For 9 crystals that contain aluminium we computed the band gaps with vdW-DF in SIESTA, and the results are collected in the table. We did not relax the structures with the same method. They had been relaxed with PBE+D3(BJ) before these calculations. The mean atomic mass in the table is not a result of the calculations but follows directly from the formula.

```
crystal         mean atomic mass (u)  band gap (eV)
AlB6Sb7 (Fmm2)                    67           0.00
AlBiO3 (R3m)                      57           0.00
AlB6As7 (Fmm2)                    44           0.00
Al2SeS (P-3m1)                    41           1.40
YAlO3 (R3m)                       33           2.25
ScAlO3 (P3m1)                     24           3.82
Al3B5N8 (P3m1)                    15           0.00
AlB6N7 (Fmm2)                     14           3.33
AlB7N8 (Imm2)                     13           3.11
```

There is a tendency in the table: a larger band gap mostly comes with a lower mean atomic mass. Compare Al2SeS with Al3B5N8. Although Al2SeS has a larger band gap (1.40 eV versus 0.00 eV), its mean atomic mass is higher (41 u versus 15 u).